Density of states near the Fermi level and substitution energy of selenium-doped crystals

The table lists 10 selenium-doped crystals together with their density of states near the Fermi level and substitution energy, as calculated with PBEsol in the unnamed plane-wave code.

```
crystal,crystal structure,defect,DOS within 0.4 eV of the Fermi level (states/eV per atom),substitution energy (eV)
NbAsP,C2/m,"Se-doped, cell of 36 atoms",0.19,0.10
BaZnSnSb2,Cmc2_1,"Se-doped, cell of 30 atoms",0.23,-0.63
WN,WC type,"Se-doped, cell of 36 atoms",0.50,4.33
HfP,P6_3/mmc,"Se-doped, cell of 32 atoms",0.30,0.96
Ti2N,I4_1/amd,"Se-doped, cell of 30 atoms",0.53,4.90
In2SbP,R3m,"Se-doped, cell of 28 atoms",0.15,-0.64
Zr3HfN4,C2/m,"Se-doped, cell of 32 atoms",0.33,4.35
GaTe,rock salt,"Se-doped, cell of 32 atoms",0.37,-0.23
Ti2InN,P6_3/mmc,"Se-doped, cell of 32 atoms",0.56,4.01
BaZn2P2,I4/mmm,"Se-doped, cell of 25 atoms",0.13,-0.36
```

On the whole, the density of states near the Fermi level follows the substitution energy upward, although some crystals may not fit the trend. A case that breaks the pattern is Se-doped HfP next to Se-doped GaTe. Its substitution energy is higher, 0.96 eV compared with -0.23 eV, and still its density of states near the Fermi level is lower, 0.30 states/eV per atom compared with 0.37 states/eV per atom. A further exception is Se-doped Zr3HfN4 compared with Se-doped Ti2InN. Although the substitution energy of Se-doped Zr3HfN4 is higher (4.35 eV versus 4.01 eV), its density of states near the Fermi level is lower (0.33 states/eV per atom versus 0.56 states/eV per atom).

The defects are neutral, and their energies are for atoms exchanged with the pure elements.